## Table of volume per atom and formation energy for crystals that contain yttrium

The following 6 crystals that contain yttrium were calculated with PET-OMat-S. The program was UPET. The table shows their volume per atom and formation energy. The mean atomic mass in the table was not computed. It is fixed by the chemical formula.

```
crystal          volume per atom (Å³)  mean atomic mass (u)  formation energy (eV/atom)
YAl5N6 (C2/m)                    9.59                    26                       -1.19
YScGaN3 (Imm2)                  12.18                    41                       -1.16
YNiSi3 (Cmmm)                   16.38                    46                       -0.69
YZnCuP2 (P3m1)                  17.87                    56                       -0.80
Y2In (P6_3/mmc)                 28.39                    98                       -0.40
Y2MgTe4 (P-6m2)                 40.84                   102                       -1.03
```

The volume per atom reaches its maximum for Y2MgTe4 and its minimum for YAl5N6. The two values are 40.84 Å³ and 9.59 Å³. The volume per atom and the mean atomic mass put these crystals in one and the same order.